The table lists the minimum direct gap, ionisation energy, surface energy and electron affinity of 10 films with (11-20) faces that contain antimony, which we calculate with PBE in Quantum ESPRESSO.

```
crystal	crystal structure	film	minimum direct gap (eV)	ionisation energy (eV)	surface energy (J/m²)	electron affinity (eV)
La2AgIrSb2(11-20)	R3m	4.7 Å	0.62	3.4	0.67	2.74
BiSb(11-20)	R3m	11.2 Å	0.31	4.4	0.38	4.27
Sb(11-20)	R-3m	6.6 Å	0.42	4.7	0.40	4.40
InSb(11-20)	wurtzite	9.4 Å	0.94	4.8	0.30	3.84
Al3In2Sb4As(11-20)	R3m	8.9 Å	1.15	4.8	0.39	3.95
Ga3SbAsP(11-20)	P3m1	8.2 Å	1.12	4.9	0.45	3.90
Ga3SbAs2(11-20)	P3m1	6.3 Å	0.55	4.9	0.51	4.58
AlGa4Sb5(11-20)	R3m	4.4 Å	1.31	4.9	0.37	3.86
In5Sb2As2P(11-20)	R3m	4.5 Å	1.55	5.0	0.31	3.69
Ga5SbAs2P2(11-20)	R3m	4.1 Å	1.73	5.3	0.41	3.74
```

Crystals with a higher ionisation energy mostly have a larger minimum direct gap as well. Ga3SbAs2(11-20) and Al3In2Sb4As(11-20) go against this tendency. The ionisation energy of Ga3SbAs2(11-20) is higher (4.9 eV against 4.8 eV), yet its minimum direct gap is smaller (0.55 eV against 1.15 eV).